Results for films that contain manganese: maximum atomic spin moment and density of states near the Fermi level

The table gives maximum atomic spin moment and density of states near the Fermi level for 14 films that contain manganese, calculated with PBE in Quantum ESPRESSO 7.5.

\begin{tabular}{lrrrr}
\hline
crystal & crystal structure & film & max. spin moment of an atom (μB) & DOS within 0.2 eV of the Fermi level (states/eV per atom) \\
\hline
LaMnFeGe2(100) & I-4m2 & 4.1 Å & 3.2 & 0.90 \\
ScMnAu4(010) & C2/m & 5.4 Å & 4.2 & 0.64 \\
Mn3Cr2Al5Ge5(100) & – & 10 Å, Cr at the surface & 2.4 & 0.53 \\
MnSi(001) & P2\_13 & 6.8 Å & 2.7 & 0.60 \\
VMnNi4Si2(110) & – & 8 Å, V at the surface & 3.2 & 1.00 \\
MnSb4(110) & C2/m & 7.9 Å & 3.5 & 0.54 \\
Li3Mn2Ag5(110) & – & 11 Å, Mn at the surface & 4.1 & 0.50 \\
MnTe(10-10) & NiAs type & 3.7 Å & 4.0 & 0.72 \\
MnCu(11-20) & R-3m & 7.7 Å & 3.8 & 0.81 \\
Mn2Fe3B5(010) & – & 7 Å, Mn at the surface & 2.5 & 0.69 \\
CaMn2Pb2(100) & I4/mmm & 9.0 Å & 3.9 & 0.88 \\
MnNi(110) & P4/mmm & 8.3 Å & 3.6 & 0.58 \\
MnO(001) & rock salt & 6.7 Å & 4.1 & 0.26 \\
MnZn2Cu(110) & P4/mmm & 7.7 Å & 3.6 & 0.61 \\
\hline
\end{tabular}

There is no clear relation between the density of states near the Fermi level and the maximum atomic spin moment in this table. The density of states near the Fermi level hardly differs between MnSi(001) and MnZn2Cu(110), 0.60 states/eV per atom and 0.61 states/eV per atom. Their maximum atomic spin moment does: 2.7 μB and 3.6 μB.